**Results for antimony-doped crystals that contain oxygen: maximum gap near the Fermi level, distance to the site's neighbours and change in volume per atom**

The maximum gap near the Fermi level, distance to the site's neighbours and change in volume per atom of 8 antimony-doped crystals that contain oxygen are listed below. They were computed with VASP 6.6.1, using PBEsol.

```
crystal    crystal structure                                                              defect  max. gap near the Fermi level (eV)  mean distance to neighbours (Å)  change in volume (%)
HfSnO4                  Cmmm                                          Sb-doped, cell of 24 atoms                               1.454                            2.102                  1.08
Sr4As2O               I4/mmm                                          Sb-doped, cell of 35 atoms                               1.081                            3.422                  1.32
MgCd3O4                 Amm2                                          Sb-doped, cell of 32 atoms                               0.876                            2.115                  1.37
SiO2                    P2_1                                          Sb-doped, cell of 36 atoms                               3.223                            1.976                  2.21
ZrHfGe2O8              I-4m2                                          Sb-doped, cell of 36 atoms                               2.527                            1.942                  2.61
HfGeO4                I4_1/a                                          Sb-doped, cell of 24 atoms                               2.156                            2.006                  3.89
MgZn2O3                P-3m1  Sb-doped, +3% biaxial strain in the (0001) plane, cell of 24 atoms                               0.245                            2.268                  3.94
Zn2Sn3O8              P6_3mc                                          Sb-doped, cell of 26 atoms                               0.420                            2.199                  4.86
```

Crystals with a larger maximum gap near the Fermi level mostly have a smaller distance to the site's neighbours. There are exceptions. Compare Sb-doped Sr4As2O with Sb-doped Zn2Sn3O8. The maximum gap near the Fermi level is larger for Sb-doped Sr4As2O (1.081 eV) than for Sb-doped Zn2Sn3O8 (0.420 eV). Still, the distance to the site's neighbours of Sb-doped Sr4As2O is larger, at 3.422 Å against 2.199 Å. The maximum gap near the Fermi level ranges from 0.245 eV for Sb-doped MgZn2O3 to 3.223 eV for Sb-doped SiO2.